The table below lists ionisation energy, band gap and electron affinity for 18 films with (11-20) faces, calculated with r2SCAN in the unnamed code.

| crystal | crystal structure | film | ionisation energy (eV) | band gap (eV) | electron affinity (eV) |
|---|---|---|---|---|---|
| Al4SbAsP2(11-20) | R3m | 4.1 Å | 5.886 | 2.27 | 3.615 |
| Cd2Hg2Te3Se(11-20) | R3m | 9.3 Å | 5.420 | 1.25 | 4.173 |
| La2O3(11-20) | P-3m1 | 7.8 Å | 4.100 | 3.17 | 0.928 |
| LiNbO3(11-20) | R3c | 5.1 Å | 6.610 | 4.03 | 2.576 |
| Sr2ScBiO6(11-20) | R-3 | 5.8 Å | 5.713 | 1.83 | 3.884 |
| CaZnO2(11-20) | R-3m | 6.4 Å | 4.247 | 1.98 | 2.267 |
| LiNbO2(11-20) | P6_3/mmc | 5.7 Å | 2.782 | 0.20 | 2.578 |
| ScInS2(11-20) | P6_3/mmc | 3.7 Å | 5.753 | 2.39 | 3.359 |
| Si3Ge(11-20) | R3m | 11.6 Å, H-capped | 4.697 | 1.15 | 3.543 |
| LiCuS(11-20) | P6_3/mmc | 3.9 Å | 4.197 | 2.72 | 1.473 |
| Al2O3(11-20) | R-3 | 4.8 Å | 7.230 | 4.18 | 3.046 |
| CdTe(11-20) | wurtzite | 11.7 Å | 5.625 | 1.93 | 3.698 |
| Si2Ge3Sn(11-20) | P3m1 | 4.1 Å, H-capped | 5.121 | 2.30 | 2.823 |
| Li2HCl(11-20) | R-3m | 11.6 Å | 5.661 | 4.26 | 1.405 |
| Al2CS(11-20) | R3m | 8.7 Å | 4.656 | 0.89 | 3.764 |
| CaRu2O6(11-20) | P-31m | 10.4 Å | 5.346 | 0.27 | 5.077 |
| Li2SnN2(11-20) | P-3m1 | 9.8 Å | 4.495 | 1.10 | 3.399 |
| GaIn2As3(11-20) | P3m1 | 10.7 Å | 5.120 | 1.07 | 4.049 |

In general, the electron affinity is smaller where the band gap is larger. Against the tendency, Sr2ScBiO6(11-20) shows a larger band gap than LiNbO2(11-20) (1.83 eV against 0.20 eV) together with a larger electron affinity (3.884 eV against 2.578 eV).

A further exception concerns Al2O3(11-20) and CaZnO2(11-20). Al2O3(11-20) has the larger band gap of the two (4.18 eV against 1.98 eV), yet its electron affinity is larger than that of CaZnO2(11-20) (3.046 eV against 2.267 eV). Among these crystals the band gap is largest for Li2HCl(11-20) (4.26 eV) and smallest for LiNbO2(11-20) (0.20 eV).